## Point defects in crystals that contain silicon: distance to the site's neighbours, substitution energy and change in volume per atom

This table covers 8 point defects in crystals that contain silicon. For each, it gives the distance to the site's neighbours, substitution energy and change in volume per atom. We calculated them with PBEsol in Quantum ESPRESSO 7.5.

| crystal | crystal structure | defect | mean distance to neighbours (Å) | substitution energy (eV) | change in volume (%) |
|---|---|---|---|---|---|
| Si2Ge | P3m1 | P-doped, cell of 24 atoms | 2.3489 | 0.24 | −0.99 |
| Si5Ge | P2/m | N-doped, cell of 24 atoms | 2.0475 | 1.25 | −5.33 |
| Si4SnC5 | Cm | N-doped, cell of 30 atoms | 1.8288 | −1.10 | −0.73 |
| SiGeSn2O8 | Cmmm | Sb-doped, cell of 48 atoms | 2.0486 | 1.79 | 2.55 |
| SiC | zinc blende | In-doped, cell of 32 atoms | 2.1341 | 4.24 | 2.96 |
| Si3N4 | P31c | Sb-doped, cell of 28 atoms | 2.0321 | 6.69 | 4.78 |
| PdPtSi | I-4m2 | Au-doped, +3% biaxial strain in the (001) plane, cell of 24 atoms | 2.7309 | 1.07 | 0.21 |
| Li2SiO3 | Cmc2_1 | Al-doped, cell of 36 atoms | 1.7601 | 2.84 | 1.03 |

In this table, the substitution energy of Sb-doped Si3N4 is the highest, at 6.69 eV. That of N-doped Si4SnC5 is the lowest, at −1.10 eV. In most cases, a larger change in volume per atom comes with a higher substitution energy. N-doped Si4SnC5 and N-doped Si5Ge go against this trend. N-doped Si4SnC5 has the larger change in volume per atom of the two, −0.73 % against −5.33 %. Yet its substitution energy is lower: −1.10 eV against 1.25 eV.